Below are 16 crystals that contain silicon, each with its band gap and volume per atom as calculated with revPBE in ABINIT 10.8.3.

```
crystal             band gap (eV)  volume per atom (Å³)
CaSi2 (R-3m)                0.000                 22.27
Si3Sn (P3m1)                0.000                 24.26
CaSi2 (CdI2 type)           0.000                 21.94
ZrCo2Si6 (P-3m1)            0.000                 14.88
MoSi2 (I4/mmm)              0.000                 13.66
SiSn (zinc blende)          0.219                 28.51
ZnSiN2 (R3m)                0.606                 10.90
Hf5SiN8 (F-43m)             1.091                 12.66
SiC3 (P-4m2)                1.375                  8.14
SiC (zinc blende)           1.387                 10.58
Si3C5 (P-43m)               1.396                  9.35
MgSiN2 (P3m1)               1.402                 11.26
SiGe5N8 (F-43m)             1.966                 10.04
SiO2 (rutile)               5.064                  8.08
SiO2 (Fd-3m)                5.601                 17.34
SiO2 (I4_1/amd)             5.826                  8.87
```

Crystals with a larger band gap mostly have a smaller volume per atom. Compare SiO2 (Fd-3m) and SiC3. The band gap of SiO2 (Fd-3m) is larger, 5.601 eV against 1.375 eV, but its volume per atom is larger: 17.34 Å³ against 8.14 Å³. Averaged over the 3 crystals that contain oxygen, the band gap is 5.497 eV. Over the remaining ones it is 0.726 eV. Measured volumes are usually slightly smaller than those from revPBE, so the densities here are likely slightly too low.